# Table of density, formation energy and volume per atom for crystals that contain nitrogen

The density, formation energy and volume per atom listed here for 13 crystals that contain nitrogen are calculated values (PBE, VASP). The mean atomic mass follows directly from each formula and is not an output of the calculations.

```
crystal            mean atomic mass (u)  density (g/cm³)  formation energy (eV/atom)  volume per atom (Å³)
Al3In5P4N4 (P3m1)                    52              4.6                       -0.15                18.861
Zr3CN2 (P-3m1)                       52              7.0                       -1.51                12.470
MgCoGe2N4 (Cm)                       36              4.4                        0.15                13.460
Sc4Al2InN7 (Cm)                      32              4.9                       -1.30                10.909
AlSn2N (P6_3/mmc)                    70              6.0                        0.41                19.142
Ga2B2SbN3 (Amm2)                     41              2.9                       -0.01                22.867
TiMo3N4 (P2/m)                       49              8.1                       -0.72                 9.978
RuWN2 (P4/mmm)                       78             12.7                        0.49                10.189
Al3PN2 (Imm2)                        23              2.9                       -0.95                13.331
VBiN2F2 (Cmmm)                       54              6.3                       -0.79                14.221
AlIn2BN4 (Pm)                        40              5.6                       -0.16                12.083
HfTiTaN3 (P3m1)                      75             11.6                       -1.45                10.708
Zr4HfTa2N7 (C2/m)                    72             10.2                       -1.52                11.635
```

In this table, a higher density usually comes with a smaller volume per atom. Not every pair fits. Although the density of AlSn2N is higher than that of Al3PN2 (6.0 g/cm³, 2.9 g/cm³), its volume per atom, 19.142 Å³, is larger than the 13.331 Å³ of Al3PN2. Density is mean atomic mass divided by volume per atom. For AlSn2N the larger volume is outweighed by heavier atoms, 70 u compared with 23 u for Al3PN2, so AlSn2N is denser. The volume per atom ranges from 9.978 Å³ for TiMo3N4 to 22.867 Å³ for Ga2B2SbN3.